Survey of films with (11-20) faces that contain tellurium: electron affinity and minimum direct gap

This table gives calculated electron affinity and minimum direct gap for 10 films with (11-20) faces that contain tellurium. The method is LDA, and the program is CP2K. All calculations start from structures that had been relaxed with PBE.

```
crystal              crystal structure                    film  electron affinity (eV)  minimum direct gap (eV)
Cd3TeSe2(11-20)                   P3m1                   4.5 Å                    3.92                     1.91
CdPbTeSe(11-20)                    R3m                   6.5 Å                    3.64                     1.67
Zn5Te2Se2S(11-20)                  R3m                   8.3 Å                    3.95                     1.66
ZnCd2Hg2Te5(11-20)                 R3m                   6.9 Å                    4.17                     1.17
Sn2TeSe(11-20)                    R-3m                   4.4 Å                    4.04                     1.16
Al4TeC2S(11-20)                      –   7 Å, S at the surface                    4.13                     1.01
Al4TeSeC2(11-20)                     –  7 Å, Se at the surface                    4.13                     0.87
Al2TeC(11-20)                        –  7 Å, Te at the surface                    4.05                     0.81
Zn2Hg2TeSe2S(11-20)                R3m                  10.7 Å                    4.77                     0.76
CdSnTe3(11-20)                     R3m                   6.5 Å                    5.00                     0.24
```

In general, the electron affinity is smaller where the minimum direct gap is larger, though not in every case. Compare ZnCd2Hg2Te5(11-20) with Al2TeC(11-20): a larger minimum direct gap for ZnCd2Hg2Te5(11-20) (1.17 eV against 0.81 eV) comes with a larger electron affinity (4.17 eV against 4.05 eV). Of all entries, CdSnTe3(11-20) shows the largest electron affinity and CdPbTeSe(11-20) the smallest electron affinity.